**Elastic constant C33 and elastic constant C11 for a set of crystals that contain titanium**

The table below lists the elastic constant C33 and elastic constant C11 of 8 crystals that contain titanium, all of which were calculated with PET-OMat-S in UPET.

```
crystal             C33 (GPa)  C11 (GPa)
TiO2 (P3_121)          102.55       92.7
TiAlPt2 (P4/mmm)       252.89      214.9
TiMoSi2 (R-3m)         167.88      181.8
ZrTiNbN3 (I4mm)        417.85      438.7
TiCoRu3Si10 (R3m)      278.58      185.6
ZrTiCr2N4 (P4/mmm)     395.25      367.3
ZrTi3NbN5 (I4mm)       470.71      445.6
Hf4TiNbN6 (P3m1)       394.13      428.6
```

The highest elastic constant C11 in the table belongs to ZrTi3NbN5 (445.6 GPa), and the lowest to TiO2 (92.7 GPa). Looking across the table, the elastic constant C11 and the elastic constant C33 mostly move together, so that a higher elastic constant C11 usually comes with a higher elastic constant C33. Against this trend, TiAlPt2 combines a higher elastic constant C11 than TiCoRu3Si10 (214.9 GPa versus 185.6 GPa) with an elastic constant C33 that is lower (252.89 GPa versus 278.58 GPa). For the rest of the table the mean elastic constant C11 is 168.8 GPa, whereas for the 4 crystals that contain nitrogen it is 420.1 GPa.